Crystals of space group Pmc2_1 that contain phosphorus: lattice parameter b and lattice parameter a

With r2SCAN in VASP 6.6.1, we calculate the lattice parameter b and lattice parameter a of 9 crystals of space group Pmc2_1 that contain phosphorus and list them below.

```
crystal,b (Å),a (Å)
GaInSbP,7.35,4.2525
GaInAsP,7.08,4.0768
Al2AsP,6.81,3.9321
In2PN,6.67,3.8470
AlTlPN,6.45,3.8158
CuAgP2Se2,5.75,3.6903
Ga2PN,6.09,3.5151
Al2PN,6.04,3.4668
B2PN,5.03,2.8853
```

We find the largest lattice parameter a for GaInSbP, at 4.2525 Å, and the smallest lattice parameter a for B2PN, at 2.8853 Å. The lattice parameter b and the lattice parameter a mostly go up together in this table. The tendency fails for Ga2PN against CuAgP2Se2: the lattice parameter b of Ga2PN is larger (6.09 Å versus 5.75 Å), and still its lattice parameter a is smaller (3.5151 Å versus 3.6903 Å). Splitting the table, we find a mean lattice parameter a of 4.0588 Å among the 3 crystals that contain indium and 3.5509 Å among the remaining ones.